### Calculated distance to the site's neighbours and change in volume per atom of point defects in crystals that contain hafnium

This table collects calculated distance to the site's neighbours and change in volume per atom for 7 point defects in crystals that contain hafnium, obtained with PBEsol in the unnamed plane-wave code.

| crystal | crystal structure | defect | mean distance to neighbours (Å) | change in volume (%) |
|---|---|---|---|---|
| HfTi2WO8 | Pmm2 | V-doped, cell of 24 atoms | 1.93 | 4.4 |
| HfWO5 | Pm | 10% N | 2.07 | 2.7 |
| Hf6O | P-31c | 12.5% C | 2.24 | 0.3 |
| Hf5NbC6 | P-3m1 | Ta-doped, cell of 48 atoms | 2.24 | 0.0 |
| HfPtSi | Pnma | 12.5% Au | 2.54 | 0.6 |
| HfTiSi4 | F222 | Zr-doped, cell of 36 atoms | 2.74 | 0.3 |
| Hf2Cu | I4/mmm | Co-doped, −0.8% biaxial strain in the (001) plane, cell of 27 atoms | 2.89 | −0.7 |

In this table, the change in volume per atom tends to fall as the distance to the site's neighbours rises. Compare HfPtSi with 12.5% Au and Hf6O with 12.5% C: the distance to the site's neighbours is 2.54 Å for HfPtSi with 12.5% Au and 2.24 Å for Hf6O with 12.5% C, yet the change in volume per atom of HfPtSi with 12.5% Au, 0.6 %, is larger than that of Hf6O with 12.5% C, 0.3 %.

Of all entries, Co-doped Hf2Cu has the largest distance to the site's neighbours, 2.89 Å, and V-doped HfTi2WO8 the smallest, 1.93 Å. The 3 crystals that contain oxygen have a mean distance to the site's neighbours of 2.08 Å, the others a mean of 2.60 Å.